# Calculated density of states near the Fermi level, outward shift of the neighbours and maximum shift of a host atom for point defects in crystals that contain oxygen

For each of 7 point defects in crystals that contain oxygen, the density of states near the Fermi level, outward shift of the neighbours and maximum shift of a host atom were calculated with PBEsol in the unnamed plane-wave code and entered in the table below.

```
crystal     crystal structure                                     defect  DOS within 0.4 eV of the Fermi level (states/eV per atom)  mean outward shift of neighbours (Å)  max. shift of a host atom (Å)
Mg2BiO4                spinel        Bi-on-Mg antisite, cell of 28 atoms                                                       0.21                                  0.00                          0.105
Ba3TiTa2O9              P-3m1        Ti-on-Ta antisite, cell of 45 atoms                                                       0.23                                  0.01                          0.049
BaNb2PbO6              P4/mmm               Pb vacancy, cell of 39 atoms                                                       0.24                                  0.05                          0.070
Re3MoO12               P4/mmm  O vacancy (site 1 of 4), cell of 31 atoms                                                       0.28                                  0.18                          0.197
NbO                     Pm-3m               Nb vacancy, cell of 23 atoms                                                       0.38                                  0.03                          0.067
IrBiO4                   C2/c  O vacancy (2-fold site), cell of 35 atoms                                                       0.56                                  0.09                          0.155
Hf6O                    P-31c                O vacancy, cell of 41 atoms                                                       0.66                                 −0.01                          0.014
```

No crystal in the table exceeds the O vacancy in Re3MoO12 in maximum shift of a host atom (0.197 Å), and none falls below the O vacancy in Hf6O (0.014 Å). Sorting the table by maximum shift of a host atom shows the outward shift of the neighbours increasing for the most part. The tendency fails for the Bi-on-Mg antisite in Mg2BiO4 relative to the Nb vacancy in NbO: the maximum shift of a host atom is larger for the Bi-on-Mg antisite in Mg2BiO4 (0.105 Å, as against 0.067 Å), whereas the outward shift of the neighbours is smaller (0.00 Å, as against 0.03 Å).